# Table of maximum zone-centre phonon frequency without LO shift, Young's modulus and bulk modulus for crystals of space group Cmmm that contain oxygen

This table collects calculated values of maximum zone-centre phonon frequency without LO shift, Young's modulus and bulk modulus for 13 crystals of space group Cmmm that contain oxygen. The calculations used MACE-MPA-0 as implemented in MACE 0.3.16. Calculations of this kind do not show whether all of these crystals can be made. Some of them exist only on paper.

| crystal | max. phonon at Γ, no LO shift (cm⁻¹) | Young's modulus (GPa) | bulk modulus (GPa) |
|---|---|---|---|
| Re2MoO9 | 770 | 236 | 162 |
| HfSiSn2O8 | 786 | 271 | 196 |
| SiGeS2O2 | 751 | 144 | 92 |
| BiSbO4 | 684 | 151 | 145 |
| Na7InO4 | 325 | 57 | 38 |
| NbBiO4 | 707 | 154 | 158 |
| CrIn2TeO8 | 702 | 171 | 151 |
| NbGaO4 | 760 | 211 | 174 |
| Bi2O5 | 531 | 56 | 77 |
| SiGe2SnO8 | 817 | 322 | 212 |
| HgPt3O6 | 590 | 163 | 178 |
| SrPt3O6 | 593 | 159 | 166 |
| SnSiO4 | 816 | 327 | 227 |

Of all crystals in the table, SiGe2SnO8 has the highest maximum zone-centre phonon frequency without LO shift, at 817 cm⁻¹. The lowest maximum zone-centre phonon frequency without LO shift belongs to Na7InO4, at 325 cm⁻¹. Where the Young's modulus is higher, the maximum zone-centre phonon frequency without LO shift is usually higher too. Compare HgPt3O6 with SiGeS2O2. The Young's modulus is 163 GPa for HgPt3O6 and 144 GPa for SiGeS2O2. The maximum zone-centre phonon frequency without LO shift, however, is 590 cm⁻¹ for HgPt3O6 and 751 cm⁻¹ for SiGeS2O2, so it is lower for HgPt3O6. Na7InO4 and Bi2O5 match closely in Young's modulus, at 57 GPa and 56 GPa respectively. Their maximum zone-centre phonon frequencies without LO shift, 325 cm⁻¹ and 531 cm⁻¹, do not. Of the crystals in the table, 3 contain tin. Their maximum zone-centre phonon frequency without LO shift averages 806 cm⁻¹, against 641 cm⁻¹ for the others.